The table lists bulk modulus, Poisson's ratio, lattice parameter c and elastic constant C44 for 6 crystals of space group I4/mcm, all calculated with EAM in LAMMPS 22 Jul 2025.

```
crystal  bulk modulus (GPa)  Poisson's ratio   c (Å)  C44 (GPa)
Ta2Ag                   209            0.377  5.3192       65.8
CoMo2                   252            0.284  4.9264      131.9
NiMo2                   248            0.280  4.9023      131.2
Al2Cu                   134            0.319  4.9144       60.1
Ta2Co                   161            0.362  4.9568       53.4
Ta2Ni                   164            0.361  4.9164       56.1
```

On the whole, a higher elastic constant C44 went with a higher bulk modulus in this table. Against this tendency, Al2Cu had a higher elastic constant C44 than Ta2Co (60.1 GPa and 53.4 GPa) but a lower bulk modulus (134 GPa and 161 GPa). The highest bulk modulus was found for CoMo2, at 252 GPa. The lowest bulk modulus was that of Al2Cu, at 134 GPa.